# Calculated band gap and effective electron mass of crystals of three elements

The band gap and effective electron mass shown below were not measured but calculated, with LAK in VASP, for 7 crystals of three elements. The structures used here were not relaxed with the same method but had been relaxed beforehand with PBEsol. The values of mean atomic mass are not outcomes of the calculations but follow from the formula of each crystal.

| crystal | mean atomic mass (u) | band gap (eV) | electron mass (mₑ) |
|---|---|---|---|
| TiCdAs2 (R3m) | 78 | 0.366 | 1.144 |
| Sc2GeTe4 (I-4m2) | 96 | 0.487 | 0.429 |
| MoTeO6 (P4mm) | 40 | 0.924 | 0.333 |
| LiAuO2 (C2/c) | 59 | 1.708 | 0.956 |
| Ag3PS4 (Pmn2_1) | 60 | 1.841 | 0.275 |
| TaGaO4 (P2/c) | 52 | 4.288 | 0.951 |
| Mg2SiO4 (spinel) | 20 | 6.166 | 0.400 |

Of all the crystals listed, Mg2SiO4 has the largest band gap (6.166 eV) and TiCdAs2 the smallest (0.366 eV). The band gap and the mean atomic mass generally move in opposite directions here: where the band gap is larger, the mean atomic mass is usually lower. We should not expect the rule to hold for every pair. For Ag3PS4 and MoTeO6, the band gap values are 1.841 eV and 0.924 eV, so Ag3PS4 has the larger one, but the mean atomic mass values are 60 u and 40 u, and the mean atomic mass of Ag3PS4 is higher. The mean band gap is 3.272 eV for the 4 crystals that contain oxygen and 0.898 eV for the crystals that remain.